## Computed defect formation energy and maximum shift of a host atom of phosphorus vacancies

Using MACE 0.3.16 with MACE-MPA-0, the defect formation energy and maximum shift of a host atom were calculated for 9 phosphorus vacancies, and the table below presents them side by side.

| crystal | crystal structure | defect | defect formation energy (eV) | max. shift of a host atom (Å) |
|---|---|---|---|---|
| Al2Ga2PN3 | P3m1 | P vacancy, cell of 31 atoms | 0.185 | 0.340 |
| AlGa2In2P5 | Cm | P vacancy (next to 2 Ga and 2 In), cell of 29 atoms | 2.000 | 0.530 |
| Al2In3P5 | Imm2 | P vacancy (site 1 of 3), cell of 29 atoms | 2.231 | 0.509 |
| GaInP2 | P3m1 | P vacancy (next to 3 Ga and 1 In), cell of 35 atoms | 2.347 | 0.941 |
| Li3Be4AgP4 | I4mm | P vacancy (site 2 of 3), cell of 23 atoms | 2.629 | 0.261 |
| GaNi7P2 | I4/mmm | P vacancy, cell of 49 atoms | 3.139 | 0.080 |
| Al2SbP | P-4m2 | P vacancy, cell of 31 atoms | 3.147 | 0.460 |
| TaNbP2 | Cm | P vacancy (site 2 of 6), cell of 35 atoms | 3.263 | 0.044 |
| Ca3PCl3 | Pm-3m | P vacancy, cell of 27 atoms | 4.011 | 0.073 |

If we order the crystals by defect formation energy, we see that those with a higher defect formation energy mostly have a smaller maximum shift of a host atom, though not in every case. Compare the P vacancy in GaInP2 with the P vacancy in Al2Ga2PN3: the P vacancy in GaInP2 has the higher defect formation energy, 2.347 eV against 0.185 eV, while its maximum shift of a host atom of 0.941 Å is larger than the 0.340 Å of the P vacancy in Al2Ga2PN3. The P vacancy in GaNi7P2 and the P vacancy in Al2SbP have nearly the same defect formation energy, 3.139 eV and 3.147 eV, yet their maximum shift of a host atom differs clearly, at 0.080 Å and 0.460 Å respectively.